### The band gaps of selected crystals that contain sulfur, as calculated

What follows is a table of band gaps for 13 crystals that contain sulfur, computed with VASP 6.6.1 at the optB86b-vdW level. The calculations start from crystal structures that had previously been relaxed with r2SCAN. The mean atomic mass in the table is not a result of the calculations but follows directly from the chemical formula.

| crystal | structure | band gap (eV) | mean atomic mass (u) |
|---|---|---|---|
| Na4SeSO8 | F222 | 3.97 | 23.6 |
| ZnS | wurtzite | 2.15 | 48.7 |
| GeSnSeS3 | P1 | 1.89 | 61.1 |
| Zn4CdSe2S3 | R3m | 1.24 | 62.8 |
| FeS2 | Pnnm | 0.83 | 40.0 |
| TiZnCu2Se2S2 | Fmm2 | 0.40 | 57.8 |
| Pb2SeS | P4/nmm | 0.37 | 131.4 |
| Tl4Se3S | Fmm2 | 0.21 | 135.8 |
| Sn2Pb3S5 | C2/m | 0.00 | 101.9 |
| Hg3SnTe2S2 | P4/mmm | 0.00 | 130.0 |
| CuPtAsS2 | Cmc2_1 | 0.00 | 79.5 |
| Sn6Te2Se3S | C2/m | 0.00 | 103.0 |
| CdHgTeS | R3m | 0.00 | 118.2 |

The mean atomic masses and band gaps in the table broadly move in opposite directions, so that a crystal with a higher mean atomic mass usually has a smaller band gap. An example that runs the other way is Pb2SeS, whose mean atomic mass of 131.4 u is higher than the 101.9 u of Sn2Pb3S5, while its band gap, 0.37 eV, is larger than the 0.00 eV found for Sn2Pb3S5. Splitting the table into the 3 crystals that contain tellurium and all others gives mean band gaps of 0.00 eV and 1.11 eV, respectively.

It should be kept in mind that calculations like these cannot tell whether all of the crystals can be made, and some of them have so far existed only on paper.